The table below lists the mean nearest-neighbour distance and surface energy of 15 films that contain molybdenum. I calculate all values with PET-OMAD-S in UPET.

| crystal | crystal structure | film | mean nearest-neighbour distance (Å) | surface energy (J/m²) |
|---|---|---|---|---|
| Ta6Mo(001) | C2/m | 14.5 Å | 2.7345 | 2.95 |
| Ta2WMoSi8(010) | Cmm2 | 12.0 Å | 2.5600 | 2.22 |
| Zr2HfMoC4(010) | Cm | 4.9 Å | 2.1394 | 3.31 |
| MoSiGe(110) | I4mm | 11.5 Å | 2.5678 | 1.86 |
| TiMoN2(11-20) | P-6m2 | 8.5 Å | 2.0594 | 2.78 |
| Ni3Mo(100) | Pmmn | 8.4 Å | 2.4539 | 2.46 |
| WMoC2(100) | Imm2 | 5.8 Å | 2.0758 | 3.75 |
| MoP(11-20) | WC type | 9.7 Å | 2.4052 | 2.53 |
| TiMoSi2(110) | P2_1/m | 9.2 Å | 2.4417 | 2.17 |
| ZrMo2N3(10-10) | P6_322 | 13.0 Å | 2.1395 | 2.28 |
| MoN(10-10) | P6_3/mmc | 12.4 Å | 2.1164 | 1.85 |
| ZrMoTe8(100) | P422 | 6.5 Å | 2.8228 | 0.20 |
| ReMo2(100) | Fmmm | 7.8 Å | 2.5522 | 3.49 |
| W3Mo2(100) | C2/m | 6.4 Å | 2.5873 | 3.67 |
| RuMo(11-20) | WC type | 6.9 Å | 2.5812 | 2.90 |

The surface energy ranges from 0.20 J/m² for ZrMoTe8(100) up to 3.75 J/m² for WMoC2(100). Between the surface energy and the mean nearest-neighbour distance, this table shows no clear relation. Of the crystals in the table, 3 contain tungsten. Their mean surface energy is 3.21 J/m², against 2.40 J/m² for the others.